Mean nearest-neighbour distance and surface energy in films that contain nickel

The mean nearest-neighbour distance and surface energy of 18 films that contain nickel were calculated with PET-OMat-S in UPET 0.3.1 and are tabulated below.

\begin{tabular}{lrrrr}
\hline
crystal & crystal structure & film & mean nearest-neighbour distance (Å) & surface energy (J/m²) \\
\hline
NiS2(001) & Pa-3 & 11.0 Å & 2.172 & 0.23 \\
Ni2AsP(11-20) & P-6m2 & 3.5 Å & 2.233 & 0.60 \\
ZnNiSn2(10-10) & P-3m1 & 11.0 Å & 2.562 & 0.73 \\
Ni3Sn4(001) & C2/m & 15.0 Å & 2.581 & 0.84 \\
TiNiO3(0001) & R-3 & 9.2 Å & 1.869 & 1.11 \\
Al3NiCu2(10-10) & P-3m1 & 14.3 Å & 2.494 & 1.33 \\
HfNi4As2(001) & P4\_2/mnm & 3.8 Å & 2.433 & 1.33 \\
YNiSi3(100) & Cmmm & 5.8 Å & 2.418 & 1.50 \\
Ni3Pt(001) & C2/m & 8.5 Å & 2.519 & 1.85 \\
Ni3Si(111) & Cu3Au type & 10.0 Å & 2.454 & 1.87 \\
Ni3Ge(311) & Cu3Au type & 5.3 Å & 2.401 & 1.98 \\
FeNi(101) & P4/mmm & 10.3 Å & 2.483 & 2.15 \\
CoNiPt(110) & I4mm & 7.4 Å & 2.450 & 2.18 \\
MnNi4(110) & I4/mmm & 5.1 Å & 2.460 & 2.20 \\
CoNiSi2(010) & Pmn2\_1 & 10.4 Å & 2.281 & 2.36 \\
FeCo4Ni4(001) & I4/mmm & 6.9 Å & 2.441 & 2.50 \\
VNi2(001) & Immm & 3.8 Å & 2.507 & 2.63 \\
CoNiB2(010) & Amm2 & 7.2 Å & 1.924 & 2.74 \\
\hline
\end{tabular}

No consistent connection between surface energy and mean nearest-neighbour distance appears in the table. Of the crystals listed, Ni3Sn4(001) has the largest mean nearest-neighbour distance (2.581 Å) and TiNiO3(0001) the smallest mean nearest-neighbour distance (1.869 Å).